# A table of density and mean nearest-neighbour distance for crystals that contain tungsten

Here we look at 11 crystals that contain tungsten. For each one, PET-OMat-S calculations in UPET 0.3.1 gave the density and mean nearest-neighbour distance shown in the table.

```
crystal,density (g/cm³),mean nearest-neighbour distance (Å)
NiW (CsCl type),14.934,2.5971
V2W3 (C2/m),14.367,2.6385
WSi (Cmmm),12.052,2.5536
WBiO4 (I4_1/a),9.091,1.9940
TaNbW2 (Cmm2),15.549,2.7632
IrWO6 (P4/mmm),7.018,1.9090
WGeO4 (Pnna),6.480,1.9287
W2MoSi6 (C222),8.587,2.5685
TiW4 (Fmmm),16.069,2.7472
Ta2Ag3W3 (R-3m),15.081,2.7998
ZrHfW2Si4 (Pm),9.863,2.5514
```

TiW4 has the highest density, 16.069 g/cm³, and WGeO4 the lowest, 6.480 g/cm³. There is a clear tendency in the table. Crystals whose density is higher usually have a mean nearest-neighbour distance that is larger. One pair that goes against it is TiW4 (density 16.069 g/cm³, mean nearest-neighbour distance 2.7472 Å) and Ta2Ag3W3 (density 15.081 g/cm³, mean nearest-neighbour distance 2.7998 Å). TiW4 has the higher density, yet its mean nearest-neighbour distance is smaller. The 3 crystals that contain oxygen have a mean density of 7.530 g/cm³, the others one of 13.313 g/cm³.